The following 10 crystals of space group Amm2 are listed with their band gap, volume per atom and density, as calculated in GPAW 26.7.0 with PBEsol.

```
crystal	band gap (eV)	volume per atom (Å³)	density (g/cm³)
Cd2SeSO8	2.250	13.7	4.7
CaZn3O4	1.192	13.6	4.6
KNaY4Cu2S8	0.867	21.4	3.9
Al3GaSb4	0.520	29.0	4.6
Cd4TeSeS2	0.283	27.6	5.4
Ti4TaNbRu6	0.000	14.6	10.2
V2Si3Ge	0.000	13.0	5.5
ScTaPt2	0.000	16.8	15.2
ScTaPb2	0.000	22.1	12.0
Zn3Pt10Sn3	0.000	15.7	16.6
```

In most cases, the larger the band gap, the lower the density. Against the tendency: band gap 2.250 eV for Cd2SeSO8 and 0.867 eV for KNaY4Cu2S8, density 4.7 g/cm³ and 3.9 g/cm³. The density of Cd2SeSO8 is thus higher despite its larger band gap.

Not all of these crystals are known to be makeable. Calculations of this kind cannot show this, and some exist only on paper.